**Table of densities: crystals that contain tin**

Listed here are the densities of 19 crystals that contain tin, as obtained from LDA calculations run in CP2K. One column, the mean atomic mass, comes from the formula rather than from the calculations.

| crystal | structure | density (g/cm³) | mean atomic mass (u) |
|---|---|---|---|
| Zr5AlSn3 | P6_3/mcm | 7.598 | 93 |
| Zr2SnC | P6_3/mmc | 7.565 | 78 |
| SnSb | Pmna | 7.370 | 120 |
| Zn3SnTe4 | P4/mmm | 7.030 | 103 |
| ZnSnO3 | R-3 | 6.973 | 46 |
| SiGeSn6O16 | Pmmm | 6.811 | 45 |
| Sn3Te2S | I4/mmm | 6.326 | 107 |
| Sn3Se2S | Cmmm | 6.069 | 91 |
| Ge2Sn | C2/m | 5.769 | 88 |
| Ge11Sn | P3m1 | 5.578 | 76 |
| ZrGe2SnO6 | R3m | 5.552 | 45 |
| ZnSnSe2 | R3m | 5.545 | 86 |
| MgSn3O4 | Amm2 | 5.516 | 56 |
| KScSn2O6 | Amm2 | 5.441 | 42 |
| Si2Ge3Sn2C | Amm2 | 5.311 | 65 |
| MgSnN2 | R3m | 5.181 | 43 |
| Sn3P2N2 | P2_1/m | 5.127 | 64 |
| Ca2SiGeSn2O10 | C2 | 4.976 | 36 |
| TiSi2SnO8 | P-4m2 | 2.334 | 29 |

Of the crystals in the table, Zr5AlSn3 has the highest density (7.598 g/cm³) and TiSi2SnO8 the lowest (2.334 g/cm³). In most cases, the crystals with a higher density are also those with a higher mean atomic mass. Compare ZnSnO3 with ZnSnSe2. The density of ZnSnO3 is higher (6.973 g/cm³ against 5.545 g/cm³), while its mean atomic mass is lower (46 u against 86 u), contrary to the tendency. Density equals mean atomic mass over volume per atom. The atoms of ZnSnSe2 are heavier than those of ZnSnO3, yet each occupies more room (25.609 Å³ against 11.053 Å³), and this is why ZnSnSe2 ends up the less dense of the two.